**Calculated densities of states near the Fermi level for crystals of space group Pmn2_1 that contain boron**

For 7 crystals of space group Pmn2_1 that contain boron we calculated the densities of states near the Fermi level with LDA in SIESTA, and the table collects the results. We took the structures as relaxed with PBEsol and did not relax them again. The mean atomic mass is just the formula's atomic masses averaged, so it is not an output of the calculations.

| crystal | mean atomic mass (u) | DOS within 0.2 eV of the Fermi level (states/eV per atom) |
|---|---|---|
| CrCoB2 | 33.1 | 0.862 |
| MnCoB2 | 33.9 | 0.567 |
| FeCoB2 | 34.1 | 0.655 |
| CoNiB2 | 34.8 | 0.458 |
| ScTaB2 | 61.9 | 0.518 |
| HfVB2 | 62.8 | 0.414 |
| CoPtB2 | 68.9 | 0.402 |

The density of states near the Fermi level is highest for CrCoB2 (0.862 states/eV per atom) and lowest for CoPtB2 (0.402 states/eV per atom). As a rough pattern, crystals with a higher mean atomic mass tend to have a lower density of states near the Fermi level, though not every pair follows it. One pair that breaks the pattern is FeCoB2 and MnCoB2. The mean atomic mass of FeCoB2 is 34.1 u and that of MnCoB2 is 33.9 u, yet the density of states near the Fermi level of FeCoB2, 0.655 states/eV per atom, is higher than the 0.567 states/eV per atom of MnCoB2.